Below, the table shows the gap between filled and empty levels and maximum atomic spin moment of 7 point defects in crystals that contain silicon, as we calculate them with mBJ in VASP 6.6.1. Before these calculations, we relax the crystal structures with PBE.

| crystal | crystal structure | defect | gap between filled and empty levels (eV) | max. spin moment of an atom (μB) |
|---|---|---|---|---|
| SiGeSnN4 | Pm | Ga-doped, cell of 28 atoms | 0.00 | 0.26 |
| Mg2SiSnN4 | I-4 | O-doped, cell of 32 atoms | 0.22 | 0.30 |
| Co8Si7Ge | R3 | 12.5% Ru | 0.00 | 0.44 |
| Si3Ge3N8 | R-3m | Si vacancy (6-fold site), cell of 27 atoms | 0.00 | 0.48 |
| SiGeO4 | C222_1 | 12.5% N | 4.97 | 0.61 |
| SiO2 | rutile | 12.5% N | 3.37 | 0.65 |
| SiSn3O8 | Cmmm | N-doped, cell of 24 atoms | 2.51 | 0.66 |

The largest maximum atomic spin moment we find is that of N-doped SiSn3O8, 0.66 μB, and the smallest maximum atomic spin moment is that of Ga-doped SiGeSnN4, 0.26 μB. As a rule, the table shows a larger maximum atomic spin moment for crystals whose gap between filled and empty levels is larger. The trend breaks for O-doped Mg2SiSnN4 and the Si vacancy in Si3Ge3N8. Although the gap between filled and empty levels of O-doped Mg2SiSnN4 is larger (0.22 eV, compared with 0.00 eV for the Si vacancy in Si3Ge3N8), the maximum atomic spin moment of O-doped Mg2SiSnN4 is smaller (0.30 μB, compared with 0.48 μB). For the maximum atomic spin moment, we find a mean of 0.64 μB among the 3 crystals that contain oxygen and a mean of 0.37 μB among the others.